## Overview of crystals of space group Cm with calculated bulk modulus and minimum optical phonon frequency

Below are 7 crystals of space group Cm, each with its bulk modulus and minimum optical phonon frequency as calculated with PET-OMat-S in UPET.

```
crystal    bulk modulus (GPa)  min. optical phonon at Γ (cm⁻¹)
GaIn3Sb4                   37                             25.0
InAgSn                     47                             34.6
CdCu4O5                    95                             59.9
Al5Cu4Ag                  102                             80.1
Si6GeSnC4                 133                             73.4
Sc4In3N7                  180                            121.0
Ta2W3MoC6                 336                            129.4
```

GaIn3Sb4 marks the lower end of the bulk modulus values with 37 GPa, and Ta2W3MoC6 the upper end with 336 GPa. In general, the minimum optical phonon frequency rises with the bulk modulus, although not in every case. Si6GeSnC4 departs from this tendency: its bulk modulus is higher than that of Al5Cu4Ag (133 GPa against 102 GPa), yet its minimum optical phonon frequency is lower (73.4 cm⁻¹ against 80.1 cm⁻¹).